Mean nearest-neighbour distance, formation energy and density of states near the Fermi level of crystals that contain titanium

This table gives mean nearest-neighbour distance, formation energy and density of states near the Fermi level for 13 crystals that contain titanium. The values are not measured. They were calculated with r2SCAN+D3(BJ)+SOC, using the unnamed code.

| crystal | structure | mean nearest-neighbour distance (Å) | formation energy (eV/atom) | DOS within 0.2 eV of the Fermi level (states/eV per atom) |
|---|---|---|---|---|
| Ti5NbC3 | P31m | 2.11 | −0.728 | 0.8 |
| Ti3Ta3SiGe2 | P-62m | 2.57 | −0.608 | 0.7 |
| Ti3Nb3SiGe2 | P-62m | 2.58 | −0.699 | 0.7 |
| Ti2VMoN2 | Imm2 | 2.00 | −1.077 | 0.6 |
| Ti2NbMoN2 | Imm2 | 2.05 | −1.056 | 0.6 |
| Zr3Ti3SiGe2 | P-62m | 2.67 | −0.889 | 0.6 |
| TiMoN2 | P-6m2 | 2.13 | −1.150 | 0.5 |
| HfTi2VN4 | Pmm2 | 2.11 | −1.698 | 0.5 |
| HfTi2MoN4 | Pmm2 | 2.14 | −1.548 | 0.5 |
| HfTi2TaN4 | Pmm2 | 2.15 | −1.742 | 0.4 |
| Ti2RuMoN2 | Imm2 | 2.07 | −0.909 | 0.3 |
| TiNb2CN2 | I4/mmm | 2.12 | −1.259 | 0.3 |
| ZrHfTi2N4 | Pmm2 | 2.17 | −1.876 | 0.3 |

The highest formation energy in the table belongs to Ti3Ta3SiGe2 (−0.608 eV/atom), and the lowest to ZrHfTi2N4 (−1.876 eV/atom). The density of states near the Fermi level and the formation energy tend to rise together: a higher density of states near the Fermi level usually goes with a higher formation energy. HfTi2VN4 and Ti2RuMoN2 do not follow this tendency. HfTi2VN4 has the higher density of states near the Fermi level (0.5 states/eV per atom against 0.3 states/eV per atom), but its formation energy is lower (−1.698 eV/atom against −0.909 eV/atom). Averaged over the 4 crystals that contain hafnium, the formation energy is −1.716 eV/atom. Averaged over the rest, it is −0.931 eV/atom.